**Table of elastic constant C11, maximum zone-centre phonon frequency without LO shift, elastic constant C44 and elastic constant C13 for crystals of space group P4/mmm**

The elastic constant C11, maximum zone-centre phonon frequency without LO shift, elastic constant C44 and elastic constant C13 in this table belong to 7 crystals of space group P4/mmm and result from calculations with MACE-MPA-0 in MACE.

| crystal | C11 (GPa) | max. phonon at Γ, no LO shift (cm⁻¹) | C44 (GPa) | C13 (GPa) |
|---|---|---|---|---|
| BaSrH4 | 61.8 | 979.6 | 24.00 | 17.50 |
| MoTeO6 | 445.2 | 753.8 | 63.66 | 28.45 |
| ZrSiN2 | 416.6 | 515.9 | 4.61 | 151.77 |
| Al4NiPtRu2 | 319.4 | 373.4 | 96.54 | 134.67 |
| V2MnFe | 345.6 | 317.2 | 91.49 | 143.24 |
| Al4CuAg | 125.8 | 291.3 | 27.06 | 68.77 |
| Co3NiRu4 | 200.3 | 213.1 | 168.83 | 248.87 |

In general, a higher maximum zone-centre phonon frequency without LO shift goes with a lower elastic constant C13 in this table. The tendency breaks for ZrSiN2 and Al4CuAg. With 515.9 cm⁻¹ against 291.3 cm⁻¹, the maximum zone-centre phonon frequency without LO shift of ZrSiN2 is higher, yet its elastic constant C13 (151.77 GPa) is higher than that of Al4CuAg (68.77 GPa). BaSrH4 has the highest maximum zone-centre phonon frequency without LO shift in the table, 979.6 cm⁻¹, and Co3NiRu4 has the lowest, 213.1 cm⁻¹.